Computed ionisation energy, band gap and electron affinity for a set of films that contain tellurium

Listed below are ionisation energy, band gap and electron affinity for 9 films that contain tellurium. None of the values is measured, since all come from HSE06 calculations in VASP. The crystal structures were relaxed beforehand with PBEsol.

```
crystal          crystal structure    film  ionisation energy (eV)  band gap (eV)  electron affinity (eV)
InCuTe2(110)                 I-42d   6.5 Å                    5.36          0.906                    4.45
InTlTe2(101)                I4/mcm   8.1 Å                    5.09          1.378                    3.72
GeSnTe2(110)                P4/mmm  12.2 Å                    4.33          0.691                    3.64
GeSn4Te5(11-20)               R-3m   4.4 Å                    4.63          0.995                    3.64
MgCdTeS(11-20)                 R3m   6.5 Å                    6.28          2.851                    3.43
TeO2(101)                 P4_32_12   8.1 Å                    6.82          3.466                    3.36
CaMgTe2(11-20)                P3m1   9.5 Å                    6.01          3.331                    2.68
BaTe(110)                rock salt  19.7 Å                    4.41          1.936                    2.48
KNaLi2Te2(110)                Pmma   4.6 Å                    4.47          2.805                    1.67
```

At 3.466 eV, the band gap of TeO2(101) is the largest in the set. At 0.691 eV, that of GeSnTe2(110) is the smallest. Where the ionisation energy is higher, the band gap is usually larger as well. The trend does not hold for InCuTe2(110) relative to BaTe(110). The ionisation energy is higher for InCuTe2(110) (5.36 eV) than for BaTe(110) (4.41 eV). The band gap of InCuTe2(110) (0.906 eV) is nonetheless smaller than that of BaTe(110) (1.936 eV). With 4.33 eV and 4.41 eV, the ionisation energies of GeSnTe2(110) and BaTe(110) are close. Their band gaps of 0.691 eV and 1.936 eV are not.